The following table collects the calculated shear modulus and maximum zone-centre phonon frequency without LO shift of 8 crystals of space group Cm that contain phosphorus. The calculations were carried out in UPET at the PET-MAD-S 1.6 level. The mean atomic mass is determined by the formula alone and requires no calculation.

| crystal | mean atomic mass (u) | shear modulus (GPa) | max. phonon at Γ, no LO shift (cm⁻¹) |
|---|---|---|---|
| GaB3P4 | 28.3 | 111 | 762.5 |
| TaNbP4 | 66.3 | 92 | 398.8 |
| AlIn3B2P6 | 48.2 | 49 | 661.3 |
| AlGa2AsP2 | 50.5 | 45 | 423.7 |
| Al5As4P | 46.6 | 41 | 414.9 |
| GaIn5P6 | 69.1 | 33 | 346.4 |
| Al2In4SbP5 | 65.8 | 31 | 381.1 |
| Sc3GaP4 | 41.1 | 15 | 356.8 |

Crystals with a higher maximum zone-centre phonon frequency without LO shift tend to have a higher shear modulus as well. A counterexample is provided by AlGa2AsP2 and TaNbP4. The maximum zone-centre phonon frequency without LO shift is 423.7 cm⁻¹ for AlGa2AsP2 and 398.8 cm⁻¹ for TaNbP4, so that of AlGa2AsP2 is higher. The shear modulus is 45 GPa for AlGa2AsP2 and 92 GPa for TaNbP4, so that of AlGa2AsP2 is lower. The highest shear modulus in the table belongs to GaB3P4, with 111 GPa, and the lowest to Sc3GaP4, with 15 GPa.